The values in this table are mean nearest-neighbour distance and density for 10 crystals of space group P4/nmm that contain silicon, calculated in GPAW 26.7.0 at the PBE level. Keep in mind that the average atomic mass is simply worked out from the formula and involves no calculation of the crystal.

```
crystal    mean nearest-neighbour distance (Å)  density (g/cm³)  mean atomic mass (u)
CePt2Si2                                 2.606           10.880                   117
WSiAs                                    2.580           10.114                    96
LaMnSi                                   2.630            5.867                    74
YPt2Si2                                  2.582           10.174                   107
NbNiSi                                   2.440            6.421                    60
LaPt2SiGe                                2.662           10.895                   126
LaPt2Si2                                 2.635           10.463                   117
ZrSiO                                    2.245            5.605                    45
ZrSiTe                                   2.788            6.000                    82
LiBe2SiGe                                2.381            2.923                    25
```

On the whole, the mean nearest-neighbour distance rises along with the mean atomic mass: where the mean atomic mass is higher, the mean nearest-neighbour distance is usually larger too. CePt2Si2 and ZrSiTe are a case where the trend breaks. Although CePt2Si2 has the higher mean atomic mass, at 117 u versus 82 u, its mean nearest-neighbour distance is smaller, at 2.606 Å versus 2.788 Å. ZrSiTe has the largest mean nearest-neighbour distance, at 2.788 Å, while ZrSiO has the smallest, at 2.245 Å.